# Calculated maximum zone-centre phonon frequency without LO shift and Young's modulus for crystals that contain germanium

This update covers 9 crystals that contain germanium, with the maximum zone-centre phonon frequency without LO shift and Young's modulus of each calculated with PET-MAD-S 1.6 in UPET.

```
crystal    structure  max. phonon at Γ, no LO shift (cm⁻¹)  Young's modulus (GPa)
GeSn       rock salt                                   102                     66
Ge4Te3Se          Pm                                   174                     54
Ge5C3          P-43m                                   610                    228
Zr3Ge3N8        R-3m                                   868                    212
Lu6ZnGeC2     P4/mmm                                   561                    172
Si6GeC3          R3m                                   804                    201
Ge2SeS        P4/mmm                                   118                     88
Pt2SiGe         Pmma                                   319                    111
Hf2GeSnC2       P3m1                                   678                     98
```

Zr3Ge3N8 comes out on top for maximum zone-centre phonon frequency without LO shift with 868 cm⁻¹, while GeSn sits at the bottom with 102 cm⁻¹. Where the Young's modulus is higher, the maximum zone-centre phonon frequency without LO shift is usually higher too. A case that breaks the pattern is Ge5C3 next to Si6GeC3. Its Young's modulus is higher, 228 GPa compared with 201 GPa, and still its maximum zone-centre phonon frequency without LO shift is lower, 610 cm⁻¹ compared with 804 cm⁻¹. The mean maximum zone-centre phonon frequency without LO shift is 663 cm⁻¹ among the 4 crystals that contain carbon and 316 cm⁻¹ among those that don't.